Below are 8 films with (110) faces. For each, the work function and density of states near the Fermi level are given. The values come from r2SCAN+SOC calculations in the unnamed plane-wave code. Structures: relaxed first with r2SCAN, a separate method.

| crystal | crystal structure | film | work function (eV) | DOS within 0.2 eV of the Fermi level (states/eV per atom) |
|---|---|---|---|---|
| Li2GaAu(110) | F-43m | 6.5 Å | 3.74 | 0.4 |
| WP2(110) | C2/m | 8.7 Å | 4.98 | 0.4 |
| TaNb4Mo5(110) | P4/mmm | 4.5 Å | 4.44 | 1.3 |
| V8Au(110) | I4/mmm | 6.3 Å | 4.68 | 1.5 |
| Th(110) | fcc | 5.3 Å | 3.04 | 1.9 |
| MoAs2(110) | C2/m | 6.1 Å | 4.80 | 0.7 |
| SrCu2Sb2(110) | P4/nmm | 4.5 Å | 3.94 | 0.4 |
| TaC(110) | zinc blende | 8.5 Å | 4.15 | 0.2 |

In this table the density of states near the Fermi level and the work function show no clear relation. The work function ranges from 3.04 eV for Th(110) to 4.98 eV for WP2(110).